The data set covers 16 crystals of space group Cm that contain nitrogen. For each of them it gives the estimated Vickers hardness and transverse speed of sound, calculated with PET-OMat-S using UPET.

| crystal | estimated Vickers hardness (GPa) | transverse speed of sound (km/s) |
|---|---|---|
| Al2GaB3N6 | 20.64 | 5.908 |
| Al6PN5 | 13.60 | 5.433 |
| Al2PN | 9.98 | 4.916 |
| Al3Ga3AsN5 | 12.82 | 4.243 |
| AlGa4InN6 | 14.68 | 4.126 |
| Al4As2PN | 7.41 | 3.842 |
| Ga6AsN5 | 11.34 | 3.586 |
| AlIn2N3 | 10.60 | 3.454 |
| AlGaIn4N6 | 10.47 | 3.345 |
| Ga2In3N5 | 10.75 | 3.320 |
| GaIn2N3 | 10.17 | 3.219 |
| Ga4In2AsN5 | 9.08 | 3.141 |
| Al3In3P2N4 | 6.29 | 2.971 |
| GaIn2As2N | 5.06 | 2.420 |
| AlIn6As5N2 | 4.50 | 2.329 |
| In4SbPN2 | 3.51 | 2.000 |

- Across the table, a higher estimated Vickers hardness is mostly found in crystals whose transverse speed of sound is higher.
- One exception is Al2PN: its transverse speed of sound is higher than that of Ga6AsN5 (4.916 km/s against 3.586 km/s), yet its estimated Vickers hardness is lower, at 9.98 GPa against 11.34 GPa.
- Averaged over the 10 crystals that contain indium, the transverse speed of sound is 3.033 km/s, against 4.655 km/s for the rest.
- The highest transverse speed of sound in the table belongs to Al2GaB3N6, at 5.908 km/s, and the lowest to In4SbPN2, at 2.000 km/s.